## Crystals of space group P2_1/c that contain oxygen: maximum atomic spin moment and band gap on the k-point mesh

This table gives the maximum atomic spin moment and band gap on the k-point mesh of 9 crystals of space group P2_1/c that contain oxygen. The values come from PBE+U calculations run in VASP 6.6.1. Gaps under 0.1 eV are given as zero.

\begin{tabular}{lrr}
\hline
crystal & max. spin moment of an atom (μB) & gap on the k-point mesh (eV) \\
\hline
NiTeO4 & 1.8 & 1.01 \\
LiCr3O2F6 & 2.9 & 2.22 \\
La2CoIrO6 & 2.7 & 0.00 \\
La2VNiO6 & 1.8 & 1.65 \\
Mn2FeP2O8 & 4.7 & 3.62 \\
Rb6V2O7 & 0.9 & 1.27 \\
Cr3P2O8 & 3.8 & 2.50 \\
V2CoP2O10 & 2.7 & 1.61 \\
Li3TiV3O8 & 1.8 & 1.55 \\
\hline
\end{tabular}

The band gap on the k-point mesh ranges from 0.00 eV for La2CoIrO6 to 3.62 eV for Mn2FeP2O8. A larger band gap on the k-point mesh tends to go with a larger maximum atomic spin moment. The rule does not hold for every pair. La2VNiO6 and La2CoIrO6 form an exception. The band gap on the k-point mesh of La2VNiO6 is 1.65 eV, against 0.00 eV for La2CoIrO6. The maximum atomic spin moment of La2VNiO6 is 1.8 μB, which is smaller than the 2.7 μB of La2CoIrO6.